This table contains 17 crystals of space group I4/mmm. Their volume per atom and density were not taken from experiment but calculated with PBE in VASP.

```
crystal	volume per atom (Å³)	density (g/cm³)
NaY3	32.5	3.7
CsAs2	29.1	5.4
ScPb2	27.1	9.4
Si2Sn5	25.1	6.1
Ge2Sb3O	24.8	5.9
SbSe2	23.5	6.6
Ga3S2	20.9	4.4
Be3Cd2Te	20.8	5.1
Al2SiCl2	19.9	2.6
NaHfIr2	18.7	13.0
SiGe2	18.2	5.3
Al4RuGe	18.0	4.3
PdGe	17.6	8.4
Ti	17.3	4.6
TlH2	17.3	6.6
TiRu2	16.5	8.4
Zn2BeO3	14.3	3.6
```

The highest density in the table is found for NaHfIr2 (13.0 g/cm³), the lowest for Al2SiCl2 (2.6 g/cm³). In this table, the density does not follow the volume per atom in any clear way. Mean atomic mass (in u) divided by volume per atom (in Å³) gives the density once the result is multiplied by 1.6605, which yields g/cm³.